Here we collect 13 crystals of space group P-4m2. For each one the table gives the band gap, effective electron mass, density and effective hole mass, calculated with r2SCAN+rVV10 using VASP.

| crystal | band gap (eV) | electron mass (mₑ) | density (g/cm³) | hole mass (mₑ) |
|---|---|---|---|---|
| In2AsP | 0.560 | 0.040 | 5.2 | 0.100 |
| SiGe3 | 0.561 | 0.116 | 4.6 | 0.115 |
| GaInAsP | 0.896 | 0.063 | 5.0 | 0.143 |
| Si3Ge | 0.506 | 0.290 | 3.2 | 0.194 |
| Cd2TeS | 0.900 | 0.108 | 5.4 | 0.240 |
| SiPbC2 | 1.082 | 0.283 | 7.7 | 0.248 |
| Zr3HfSe8 | 0.677 | 0.541 | 6.3 | 0.309 |
| GeSiC2 | 1.759 | 0.298 | 4.7 | 0.400 |
| Zr3HfS8 | 1.167 | 0.226 | 4.8 | 0.417 |
| CdHgI4 | 1.858 | 0.259 | 5.6 | 0.616 |
| LiAlBr4 | 1.151 | 0.296 | 4.0 | 0.757 |
| CdHgBr4 | 2.083 | 0.306 | 5.4 | 0.769 |
| CdCl2 | 3.344 | 0.354 | 3.7 | 0.985 |

The density ranges from 3.2 g/cm³ for Si3Ge up to 7.7 g/cm³ for SiPbC2. Knowing the density of one of these crystals tells you little about its effective electron mass. Averaged over the 3 crystals that contain germanium, the density is 4.2 g/cm³, compared with 5.3 g/cm³ for the rest.